We calculated the change in volume per atom, density of states near the Fermi level and distance to the site's neighbours of 9 point defects in crystals that contain nitrogen with r2SCAN, using the unnamed plane-wave code, and collected the results in the table below.

```
crystal     crystal structure                      defect  change in volume (%)  DOS within 0.4 eV of the Fermi level (states/eV per atom)  mean distance to neighbours (Å)
HfN                 rock salt  As-doped, cell of 54 atoms                  2.52                                                       0.29                             2.47
Zr2InN               P6_3/mmc                     12.5% P                  2.91                                                       0.40                             2.45
WN                    WC type  Cl-doped, cell of 36 atoms                  2.66                                                       0.52                             2.38
Hf2InN               P6_3/mmc  Nb-doped, cell of 32 atoms                 -0.57                                                       0.34                             2.26
ZrHfN2                   C2/m                     6.25% C                  0.53                                                       0.30                             2.26
MoN                    P6_3mc                    4.17% Ir                  0.31                                                       0.35                             2.23
ZrHf2Ti2N5               C2/m  Sn-doped, cell of 30 atoms                  2.13                                                       0.33                             2.22
Ti2CN                    R-3m                       25% O                 -0.51                                                       0.34                             2.19
Mn3N2                  I4/mmm   C-doped, cell of 40 atoms                 -0.35                                                       0.31                             2.06
```

There is no obvious link between the change in volume per atom and the density of states near the Fermi level here. The highest density of states near the Fermi level belongs to Cl-doped WN (0.52 states/eV per atom), the lowest density of states near the Fermi level to As-doped HfN (0.29 states/eV per atom).